The table lists the ionisation energy, minimum direct gap and mean nearest-neighbour distance of 6 sheets that contain selenium, calculated with revTPSS in VASP 6.6.1.

| crystal | ionisation energy (eV) | minimum direct gap (eV) | mean nearest-neighbour distance (Å) |
|---|---|---|---|
| Bi2Se3 | 6.059 | 1.36 | 2.9035 |
| Ge2Bi2Se5 | 5.567 | 0.80 | 2.8295 |
| Pb2SeS | 4.441 | 1.49 | 2.7422 |
| InSe | 6.106 | 1.91 | 2.6563 |
| HfSeS | 5.874 | 0.86 | 2.5757 |
| WMoSe4 | 5.271 | 1.57 | 2.5243 |

The ionisation energy ranges from 4.441 eV for Pb2SeS to 6.106 eV for InSe. Knowing the ionisation energy of a crystal in this set gives little indication of its mean nearest-neighbour distance.